## Table of crystals that contain tellurium with elastic constant C11 and isotopically pure lattice thermal conductivity at 300 K

Below are 11 crystals that contain tellurium. The columns give their elastic constant C11 and isotopically pure lattice thermal conductivity at 300 K. These values come from PBEsol calculations in VASP 6.6.1. Mean atomic mass is taken from the formula. It is not part of the computed results.

```
crystal     structure  mean atomic mass (u)  C11 (GPa)  lattice thermal conductivity at 300 K, single isotopes (W/(m K))
Be4Te3Se        P-4m2                  62.2        129                                                                66
Zn2TeS          P-4m2                  72.6        109                                                                13
CaTe        rock salt                  83.8         94                                                                11
In2CuAsTe2      I-4m2                 103.9         87                                                                 9
ZnCd2Te3        I-4m2                 112.2         70                                                                 5
KLaTe2           R-3m                 108.3         52                                                                 2
BaPdTe         I4_1md                 123.8         94                                                                 2
TlAgHg2Te4      I-42m                 153.0         51                                                                 2
CdPb2Te2S       P-3m1                 135.7         83                                                                 1
KLiMgTe2        I-4m2                  65.1         46                                                                 1
InTlTe2        I4/mcm                 143.6         41                                                                 0
```

Of all crystals here, Be4Te3Se has the highest elastic constant C11. Its value is 129 GPa. The lowest elastic constant C11 is that of InTlTe2, at 41 GPa. The isotopically pure lattice thermal conductivity at 300 K mostly grows with the elastic constant C11. A few crystals may break this pattern. An exception: CdPb2Te2S has an elastic constant C11 of 83 GPa, above the 51 GPa of TlAgHg2Te4. Its isotopically pure lattice thermal conductivity at 300 K, 1 W/(m K), is lower than the 2 W/(m K) of TlAgHg2Te4.